Crystals that contain iodine: band gap and formation energy

I calculated the band gap and formation energy for 8 crystals that contain iodine with PBE+D3(BJ), using VASP 6.6.1, and put the results in the table below.

| crystal | structure | band gap (eV) | formation energy (eV/atom) |
|---|---|---|---|
| NaI | rock salt | 3.801 | -1.533 |
| Mg4AsI5 | I4/mmm | 1.046 | -1.010 |
| BiI3 | P-31m | 2.182 | -0.783 |
| CdHg3I8 | P-42m | 1.234 | -0.630 |
| MgZnAsI | P3m1 | 0.550 | -0.522 |
| MgB2I8 | P-3m1 | 0.850 | -0.394 |
| TaPtAs2I2 | Pm | 0.000 | -0.241 |
| In2IN | R3m | 0.000 | 0.053 |

In2IN has the highest formation energy in the table (0.053 eV/atom), and NaI has the lowest formation energy (-1.533 eV/atom). As a rule, a larger band gap goes along with a lower formation energy in this table, though it doesn't hold for every pair. BiI3 doesn't fit that tendency. Its band gap is larger than that of Mg4AsI5 (2.182 eV against 1.046 eV), yet its formation energy is higher (-0.783 eV/atom against -1.010 eV/atom).